Elastic constant C44 and minimum direct gap of crystals of space group P3m1 that contain sulfur

Using PBEsol as implemented in VASP, we obtain the elastic constant C44 and minimum direct gap of 7 crystals of space group P3m1 that contain sulfur, shown in the table. We take the mean atomic mass from the formula, so it does not depend on the calculations.

| crystal | mean atomic mass (u) | C44 (GPa) | minimum direct gap (eV) |
|---|---|---|---|
| Pb2SeS | 131 | 11.86 | 1.1 |
| Cd4Se3S | 90 | 13.04 | 0.6 |
| Mg2HgTe2S | 89 | 10.24 | 0.6 |
| MgGeSnS3 | 52 | 50.20 | 0.3 |
| Zn6TeS5 | 57 | 26.18 | 0.2 |
| Be3Cd3Se5S | 66 | 17.82 | 1.1 |
| Cd5HgSe3S3 | 91 | 13.63 | 0.3 |

Crystals with a higher mean atomic mass tend to have a lower elastic constant C44, although the trend is not strict. Cd5HgSe3S3 departs from this trend: its mean atomic mass is higher than that of Mg2HgTe2S (91 u against 89 u), yet its elastic constant C44 is higher (13.63 GPa against 10.24 GPa). The 4 crystals that contain selenium have a mean elastic constant C44 of 14.09 GPa, and the others one of 28.87 GPa. Of all crystals listed, MgGeSnS3 shows the highest elastic constant C44, at 50.20 GPa, while Mg2HgTe2S shows the lowest, at 10.24 GPa.